**Crystals of three elements compared by density, elastic constant C13, longitudinal speed of sound and minimum optical phonon frequency**

Below are density, elastic constant C13, longitudinal speed of sound and minimum optical phonon frequency for 15 crystals of three elements. All numbers come from PET-OMat-S calculations run in UPET.

```
crystal   structure  density (g/cm³)  C13 (GPa)  longitudinal speed of sound (km/s)  min. optical phonon at Γ (cm⁻¹)
Zr4HfN5        I4/m              8.5     115.35                                 7.0                              127
LuNbC2         R-3m              9.5     122.00                                 6.6                              122
Ti5Al4Cu     P4/mmm              4.3      94.86                                 6.5                               80
MnFe3Co2     P4/mmm              8.3     153.44                                 6.1                              142
MnCr2Fe      P4/mmm              7.9     126.50                                 5.7                              119
MgNi4S6         R-3              4.6      79.35                                 5.6                              109
Ir3Ru3W2      P-6m2             17.9     180.73                                 5.6                              103
Sr2MgS3       P-3m1              3.4      34.82                                 5.3                               84
Ti3Cu2Mo      P-3m1              6.8      93.49                                 5.2                               94
Ti2CuIr      P4/mmm              9.9     141.94                                 4.9                               99
NiPt2Re      P4/mmm             18.4     239.74                                 4.6                               72
Co2AuSn      P4/mmm             12.3     124.40                                 4.3                               87
Cd7HgSe8       P3m1              5.6      29.76                                 3.4                               16
Li2FeTe2      P-4m2              4.2      15.98                                 3.1                               68
In3Bi2P        P3m1              6.2      18.02                                 3.0                               18
```

Of all entries, Zr4HfN5 has the highest longitudinal speed of sound (7.0 km/s) and In3Bi2P the lowest (3.0 km/s). The minimum optical phonon frequency mostly follows the longitudinal speed of sound: the higher the one, the higher the other, with some exceptions.

Ti5Al4Cu and Ti2CuIr go against this: Ti5Al4Cu has the higher longitudinal speed of sound (6.5 km/s against 4.9 km/s), yet its minimum optical phonon frequency is lower, 80 cm⁻¹ against 99 cm⁻¹. A further exception: LuNbC2 has the higher longitudinal speed of sound (6.6 km/s against 6.1 km/s for MnFe3Co2), but its minimum optical phonon frequency (122 cm⁻¹) is lower than the 142 cm⁻¹ of MnFe3Co2.